## Crystals of space group R-3c that contain oxygen: calculated density and mean nearest-neighbour distance

The table lists the density and mean nearest-neighbour distance of 10 crystals of space group R-3c that contain oxygen, calculated with PET-OMat-S in UPET. Values of mean atomic mass follow from each formula and are not outputs of the calculations.

```
crystal,mean atomic mass (u),density (g/cm³),mean nearest-neighbour distance (Å)
KBe2BO3F2,17.10,2.277,1.61
Al2O3,20.39,3.869,1.87
Ti2O3,28.75,4.509,2.03
Ga2O3,37.49,6.164,1.95
SrZrO3,45.37,5.299,2.19
LaFeO3,48.55,6.445,2.10
SrSnO3,50.87,6.123,2.17
In2O3,55.53,6.942,2.16
ScBiO3,60.39,7.458,2.15
Bi2O3,93.19,9.213,2.30
```

The mean atomic mass generally follows the mean nearest-neighbour distance: a larger mean nearest-neighbour distance mostly comes with a higher mean atomic mass. Against this tendency, SrZrO3 combines a larger mean nearest-neighbour distance than ScBiO3 (2.19 Å against 2.15 Å) with a mean atomic mass that is lower (45.37 u against 60.39 u). In the series Al2O3 1.87 Å, Ga2O3 1.95 Å, In2O3 2.16 Å, one element moves down its group, and the mean nearest-neighbour distance rises at each step.